The formation energy and band gap of 11 crystals that contain lead are listed in the table below. All values were calculated at the rVV10 level with VASP 6.6.1.

| crystal | structure | formation energy (eV/atom) | band gap (eV) |
|---|---|---|---|
| PbI2 | R-3m | −0.9843 | 1.976 |
| Sc2PbTe4 | R-3m | −0.8963 | 0.581 |
| Pb2SO | Pmc2_1 | −0.8303 | 0.782 |
| Pb2SeS | Pmn2_1 | −0.6259 | 0.360 |
| SnPbSeS | Pmn2_1 | −0.5658 | 0.376 |
| Pb4TeSeS2 | Pm | −0.5418 | 0.503 |
| TiSnPb2S6 | Fm-3m | −0.5313 | 0.000 |
| PbH9C3Cl | P2_1/m | −0.1652 | 3.300 |
| Cr2Pb2Te5 | P-3m1 | −0.1443 | 0.000 |
| Si2Pb2Te3Se3 | Cm | −0.1201 | 0.000 |
| MnCoNiPb | F-43m | 0.2668 | 0.000 |

On the whole, crystals with a larger band gap are found to have a lower formation energy. Contrary to this tendency, PbH9C3Cl has a larger band gap than Pb2SeS (3.300 eV against 0.360 eV), while its formation energy is higher (−0.1652 eV/atom against −0.6259 eV/atom). Of all entries, MnCoNiPb shows the highest formation energy (0.2668 eV/atom) and PbI2 the lowest (−0.9843 eV/atom).